The table below lists elastic constant C12 and maximum zone-centre phonon frequency without LO shift for 19 crystals that contain tin, calculated with PBE in the unnamed plane-wave code.

```json
[
  {"crystal": "Sn3Sb4 (P6_3/m)", "C12 (GPa)": 12.10, "max. phonon at Γ, no LO shift (cm⁻¹)": 165},
  {"crystal": "InRuSn4 (I4/mcm)", "C12 (GPa)": 36.30, "max. phonon at Γ, no LO shift (cm⁻¹)": 157},
  {"crystal": "SnSiO4 (I-4)", "C12 (GPa)": -4.90, "max. phonon at Γ, no LO shift (cm⁻¹)": 920},
  {"crystal": "Hf2Sn2PI (P4mm)", "C12 (GPa)": 69.06, "max. phonon at Γ, no LO shift (cm⁻¹)": 229},
  {"crystal": "HfCd2SnO6 (R3)", "C12 (GPa)": 134.23, "max. phonon at Γ, no LO shift (cm⁻¹)": 700},
  {"crystal": "SrSn2PbO6 (P4/mmm)", "C12 (GPa)": 82.55, "max. phonon at Γ, no LO shift (cm⁻¹)": 703},
  {"crystal": "GeSn3C2 (I-4m2)", "C12 (GPa)": 53.75, "max. phonon at Γ, no LO shift (cm⁻¹)": 518},
  {"crystal": "GeSnTeSe (R3m)", "C12 (GPa)": 19.71, "max. phonon at Γ, no LO shift (cm⁻¹)": 165},
  {"crystal": "NiPtSn2 (P-3m1)", "C12 (GPa)": 100.57, "max. phonon at Γ, no LO shift (cm⁻¹)": 226},
  {"crystal": "Si4SnC5 (I-4m2)", "C12 (GPa)": 25.33, "max. phonon at Γ, no LO shift (cm⁻¹)": 862},
  {"crystal": "MnAg2Sn (Heusler)", "C12 (GPa)": 81.79, "max. phonon at Γ, no LO shift (cm⁻¹)": 133},
  {"crystal": "La2Sn (P6_3/mmc)", "C12 (GPa)": 45.46, "max. phonon at Γ, no LO shift (cm⁻¹)": 128},
  {"crystal": "GeSn2C (P-4m2)", "C12 (GPa)": 44.64, "max. phonon at Γ, no LO shift (cm⁻¹)": 455},
  {"crystal": "Ge2Sn3C (P3m1)", "C12 (GPa)": 36.67, "max. phonon at Γ, no LO shift (cm⁻¹)": 506},
  {"crystal": "Ge3Sn3N8 (P-6)", "C12 (GPa)": 81.19, "max. phonon at Γ, no LO shift (cm⁻¹)": 819},
  {"crystal": "NiSnPF (P4/mmm)", "C12 (GPa)": 34.63, "max. phonon at Γ, no LO shift (cm⁻¹)": 353},
  {"crystal": "SnSiO4 (P-3m1)", "C12 (GPa)": 69.09, "max. phonon at Γ, no LO shift (cm⁻¹)": 1096},
  {"crystal": "Ba2ZrSnO6 (P4/mmm)", "C12 (GPa)": 77.69, "max. phonon at Γ, no LO shift (cm⁻¹)": 678},
  {"crystal": "Cd2SnSe3 (P-3m1)", "C12 (GPa)": 39.99, "max. phonon at Γ, no LO shift (cm⁻¹)": 155}
]
```

Elastic constant C12 and maximum zone-centre phonon frequency without LO shift do not appear to be connected in any clear way here. The highest maximum zone-centre phonon frequency without LO shift in the table belongs to SnSiO4 (P-3m1) (1096 cm⁻¹), the lowest to La2Sn (128 cm⁻¹). Among the 3 crystals that contain silicon, the mean maximum zone-centre phonon frequency without LO shift is 959 cm⁻¹, compared with 381 cm⁻¹ for the remaining ones.